## Calculated maximum gap near the Fermi level and change in volume per atom of point defects in crystals that contain oxygen

All entries in the table below, the maximum gap near the Fermi level and change in volume per atom of 10 point defects in crystals that contain oxygen, are results of calculations with PBE performed in VASP.

```
crystal,crystal structure,defect,max. gap near the Fermi level (eV),change in volume (%)
WO3,Im-3,25% Nb,1.00,2.239
MgZnAl4O8,Cm,"Sn-doped, cell of 28 atoms",2.01,4.717
AlInCdO4,Imma,"Ga-doped, cell of 28 atoms",1.31,-1.182
VInO4,Cmcm,16.7% Sn,2.39,0.570
HfSnO4,P-4m2,"V-doped, cell of 24 atoms",1.27,-2.179
Ta3NbO10,Cm,10% N,0.61,1.177
KTaO3,P4/mmm,"N-doped, −1% biaxial strain in the (001) plane, cell of 30 atoms",1.29,0.192
Y2O3,R-3c,"Hg-doped, cell of 30 atoms",2.73,0.656
AlIn3O6,R3,"Ge-doped, cell of 40 atoms",1.38,-0.539
Mg2CoO4,spinel,"Ni-doped, cell of 28 atoms",0.24,0.061
```

Of the crystals in the table, Sn-doped MgZnAl4O8 has the largest change in volume per atom, at 4.717 %, and V-doped HfSnO4 the smallest, at -2.179 %. In this table, the maximum gap near the Fermi level and the change in volume per atom show no clear relation to each other.